Here 16 sheets that contain sulfur are compared by their mean nearest-neighbour distance and work function, each value calculated with PBEsol as implemented in GPAW 26.7.0.

| crystal | mean nearest-neighbour distance (Å) | work function (eV) |
|---|---|---|
| ReWMo2S8 | 2.3876 | 4.07 |
| ReMoSe2S2 | 2.4176 | 4.46 |
| NbSn2Te4SeS | 2.6788 | 4.82 |
| ZrHfTeSe2S | 2.6251 | 4.99 |
| Zr3Te4S2 | 2.6849 | 5.03 |
| ZrHfTe2S2 | 2.6479 | 5.09 |
| Zr2Hf2TeSe3S4 | 2.5931 | 5.13 |
| TaNbSb2S8 | 2.4747 | 5.55 |
| Ti3Se2S4 | 2.4203 | 5.58 |
| NbCrS4 | 2.3603 | 5.58 |
| Ta2Mo2Se5S3 | 2.4628 | 5.59 |
| TiVS4 | 2.3556 | 5.61 |
| Nb2Se3S | 2.5107 | 5.68 |
| WMoS4 | 2.3941 | 5.69 |
| Ta2SeS3 | 2.4778 | 5.82 |
| Hf2Sn2Se7S | 2.6272 | 5.85 |

At the top of the range stands Hf2Sn2Se7S, with a work function of 5.85 eV. At the bottom stands ReWMo2S8, with 4.07 eV. If the crystals are sorted by mean nearest-neighbour distance, the work function column does not follow in any clear way. Both ReMoSe2S2 and Ti3Se2S4 have close values of mean nearest-neighbour distance (2.4176 Å and 2.4203 Å), yet ReMoSe2S2 has a work function of 4.46 eV and Ti3Se2S4 one of 5.58 eV.